**Minimum direct gap and mean nearest-neighbour distance: values for films that contain fluorine**

This table collects calculated minimum direct gap and mean nearest-neighbour distance for 8 films that contain fluorine. All values come from PBEsol+D3(BJ) calculations carried out in SIESTA.

```
crystal        crystal structure                     film  minimum direct gap (eV)  mean nearest-neighbour distance (Å)
ZnHgF4(100)                 Cmmm                    3.5 Å                     1.09                                2.108
RbAgF2(001)                    –  11 Å, Ag at the surface                     2.62                                2.477
LaAgF4(11-20)               R-3m                    6.2 Å                     2.88                                2.332
LaOF(0001)                  R-3m                    6.7 Å                     4.73                                2.414
LuOF(0001)                  R-3m                   18.6 Å                     4.81                                2.249
KSbF6(001)                 Fm-3m                    4.5 Å                     4.90                                2.009
RbLaF4(11-20)               R-3m                    4.2 Å                     6.41                                2.354
SrF2(111)               fluorite                   16.6 Å                     6.92                                2.472
```

In this table the largest mean nearest-neighbour distance belongs to RbAgF2(001) (2.477 Å) and the smallest to KSbF6(001) (2.009 Å). The values give no sign of a systematic link between the mean nearest-neighbour distance and the minimum direct gap. Close agreement in mean nearest-neighbour distance between RbAgF2(001) and SrF2(111) (2.477 Å against 2.472 Å) is not matched in minimum direct gap, where the values are 2.62 eV and 6.92 eV.